Formation energy, mean nearest-neighbour distance and density of crystals of space group Cmmm that contain tungsten

The table lists formation energy, mean nearest-neighbour distance and density for 15 crystals of space group Cmmm that contain tungsten, calculated with SevenNet-0 in SevenNet. The column for mean atomic mass is derived from the composition alone.

| crystal | formation energy (eV/atom) | mean nearest-neighbour distance (Å) | mean atomic mass (u) | density (g/cm³) |
|---|---|---|---|---|
| AgW3 | 0.363 | 2.7169 | 164.8 | 17.00 |
| Zr2VW3 | −0.008 | 2.6675 | 130.8 | 12.32 |
| W5Mo | −0.011 | 2.7556 | 169.2 | 17.35 |
| WMo3 | −0.014 | 2.7288 | 117.9 | 12.23 |
| WMo | −0.037 | 2.7133 | 139.9 | 14.41 |
| NbW3 | −0.076 | 2.7334 | 161.1 | 15.96 |
| TiW3 | −0.093 | 2.7092 | 149.8 | 15.31 |
| NbW | −0.127 | 2.8123 | 138.4 | 13.41 |
| Nb2VW3 | −0.162 | 2.6752 | 131.4 | 13.29 |
| Ta2VW3 | −0.184 | 2.6846 | 160.7 | 16.29 |
| TaWMo | −0.213 | 2.7533 | 153.6 | 15.25 |
| W2Si3Ge | −0.292 | 2.6375 | 87.4 | 10.25 |
| TaWSi4 | −0.376 | 2.6560 | 79.5 | 9.18 |
| NbWSi4 | −0.418 | 2.6607 | 64.8 | 7.46 |
| WMoSi4 | −0.489 | 2.6090 | 65.4 | 7.94 |

On the whole, density follows mean atomic mass. Entries with a higher mean atomic mass mostly show a higher density. The tendency does not hold for NbW3 compared with Ta2VW3. Although the mean atomic mass of NbW3 is higher (161.1 u against 160.7 u), its density, 15.96 g/cm³, is lower than the 16.29 g/cm³ of Ta2VW3. Mean atomic mass (u) divided by volume per atom (Å³), times 1.6605, gives the density in g/cm³.